**Calculated volume per atom and band gap for crystals of two elements**

None of the numbers in this table were measured. They are the volume per atom and band gap of 10 crystals of two elements, computed with HSE06+D3(BJ) in the unnamed plane-wave code. Only the mean atomic mass does not come from the calculations, since it is determined by the formula.

| crystal | structure | volume per atom (Å³) | band gap (eV) | mean atomic mass (u) |
|---|---|---|---|---|
| SnS2 | P6_3/mmc | 21.55 | 0.8 | 60.94 |
| GeS2 | P4_2/nmc | 21.43 | 2.4 | 45.58 |
| SiS2 | P4_2/nmc | 20.02 | 2.5 | 30.74 |
| ZrS3 | P2_1/m | 19.75 | 1.9 | 46.85 |
| C5F4 | P2_1/c | 12.79 | 4.1 | 15.12 |
| V2O5 | P-1 | 12.79 | 3.6 | 25.98 |
| In2O3 | Cmc2_1 | 12.11 | 2.3 | 55.53 |
| W2N3 | P6_3/mmc | 10.65 | 0.0 | 81.94 |
| H5C7 | P2_1 | 9.55 | 3.7 | 7.43 |
| ZnO | rock salt | 9.50 | 2.9 | 40.69 |

There is a general tendency in the table for a higher mean atomic mass to go along with a smaller band gap. Compare C5F4 and H5C7: the mean atomic mass is higher for C5F4 (15.12 u, against 7.43 u), while the band gap is larger (4.1 eV, against 3.7 eV). The largest band gap belongs to C5F4 (4.1 eV), while W2N3 has the smallest (0.0 eV).